# Table of computed maximum zone-centre phonon frequency without LO shift and lattice parameter b for crystals of space group F222

The table below lists the maximum zone-centre phonon frequency without LO shift and lattice parameter b of 6 crystals of space group F222. All values were calculated with PBE in the unnamed plane-wave code.

| crystal | max. phonon at Γ, no LO shift (cm⁻¹) | b (Å) |
|---|---|---|
| ZnCdBi4 | 126.7 | 12.3701 |
| ZnCdAs4 | 245.0 | 10.9355 |
| TiNbSi2Ge2 | 359.6 | 8.5407 |
| TiTaSi2Ge2 | 356.9 | 8.5387 |
| ZnCdSb4 | 163.5 | 11.9646 |
| ZnCdP4 | 441.3 | 10.3906 |

The highest maximum zone-centre phonon frequency without LO shift in the table belongs to ZnCdP4, with 441.3 cm⁻¹. The lowest maximum zone-centre phonon frequency without LO shift is that of ZnCdBi4, with 126.7 cm⁻¹. The maximum zone-centre phonon frequency without LO shift and the lattice parameter b vary largely in opposite directions: a higher maximum zone-centre phonon frequency without LO shift usually coincides with a smaller lattice parameter b. One deviation concerns ZnCdP4 and TiTaSi2Ge2. The maximum zone-centre phonon frequency without LO shift is higher for ZnCdP4, at 441.3 cm⁻¹ against 356.9 cm⁻¹, but the lattice parameter b of ZnCdP4, 10.3906 Å, is larger than that of TiTaSi2Ge2, 8.5387 Å. The series ZnCdP4 441.3 cm⁻¹, ZnCdAs4 245.0 cm⁻¹, ZnCdSb4 163.5 cm⁻¹, ZnCdBi4 126.7 cm⁻¹, in which one element is exchanged for heavier members of its group, shows a maximum zone-centre phonon frequency without LO shift that decreases at each step.